The following table gathers 15 point defects in crystals that contain oxygen, together with their maximum atomic spin moment and maximum gap near the Fermi level as calculated at the PBE level in CP2K. The structures entering these calculations come from an earlier relaxation with PBEsol.

| crystal | crystal structure | defect | max. spin moment of an atom (μB) | max. gap near the Fermi level (eV) |
|---|---|---|---|---|
| TiFe2PbO6 | R3 | Fe vacancy (site 1 of 2), cell of 39 atoms | 3.9 | 0.210 |
| Mg3Mn2O5 | C2/m | Mn-on-Mg antisite (site 2 of 2), cell of 30 atoms | 4.8 | 0.232 |
| NiO | R-3m | Ni vacancy, cell of 27 atoms | 1.4 | 0.553 |
| SnO2 | P4_2/mnm | F interstitial, cell of 25 atoms | 0.3 | 0.615 |
| K2V2MnO7 | P-42_1m | K vacancy, cell of 23 atoms | 4.6 | 0.710 |
| SiGeN2O | P2_1 | 25% S | 0.6 | 0.959 |
| ScTaPb2O6 | Amm2 | In-doped, cell of 40 atoms | 0.7 | 1.023 |
| TiO2 | P4_2/mnm | N-doped, cell of 24 atoms | 0.8 | 1.043 |
| AlGaO3 | R-3 | Co-doped, cell of 40 atoms | 3.0 | 1.478 |
| ZrGePb2O6 | I4mm | 8.33% N | 0.9 | 1.527 |
| MgCdSn2O6 | R3 | 25% Al | 0.1 | 1.919 |
| Y2TaNbO8 | C2 | Nb vacancy, cell of 47 atoms | 1.2 | 2.665 |
| Sc3PO7 | R3m | 14.3% F | 0.3 | 3.791 |
| SiO2 | P1 | 12.5% Bi | 0.3 | 3.994 |
| Li2TaNbO6 | R3 | Zr-doped, cell of 40 atoms | 0.1 | 4.029 |

There is a general tendency in the table for the maximum gap near the Fermi level to decrease as the maximum atomic spin moment increases. Contrary to this tendency, the Nb vacancy in Y2TaNbO8 has a larger maximum atomic spin moment than the F interstitial in SnO2 (1.2 μB against 0.3 μB), while its maximum gap near the Fermi level is larger (2.665 eV against 0.615 eV).